**Ionisation energy and band gap for a set of films that contain silicon**

Each row is one of 8 films that contain silicon. The columns give the ionisation energy and band gap. These were calculated in GPAW 26.7.0 with HSE06@PBE. The structures come from an earlier relaxation with LDA.

| crystal | crystal structure | film | ionisation energy (eV) | band gap (eV) |
|---|---|---|---|---|
| SiO2(001) | P4_12_12 | 10.3 Å | 9.293 | 5.713 |
| Si2N2O(110) | Cmc2_1 | 18.7 Å | 7.674 | 5.306 |
| LiSi2N3(110) | Cmc2_1 | 4.6 Å | 6.144 | 4.580 |
| In2Si2O7(110) | C2/m | 10.3 Å | 8.665 | 4.371 |
| Si3N4(0001) | P6_3/m | 7.2 Å | 6.614 | 3.299 |
| ZnSiN2(11-20) | R3m | 7.6 Å | 6.392 | 2.572 |
| SiGe4(100) | C2/m | 11.4 Å, H-capped | 4.902 | 1.634 |
| Si2Ge3Sn(010) | Imm2 | 12.0 Å, H-capped | 4.457 | 1.186 |

- The band gap ranges from 1.186 eV for Si2Ge3Sn(010) to 5.713 eV for SiO2(001).
- The band gap and the ionisation energy tend to rise together. A larger band gap mostly goes with a higher ionisation energy.
- The tendency does not hold for LiSi2N3(110) and Si3N4(0001). The band gap of LiSi2N3(110) is larger (4.580 eV, against 3.299 eV for Si3N4(0001)). Its ionisation energy is lower (6.144 eV, against 6.614 eV).
- Split the table into the 3 crystals that contain oxygen and the rest. The mean band gap is 5.130 eV for the first group and 2.654 eV for the second.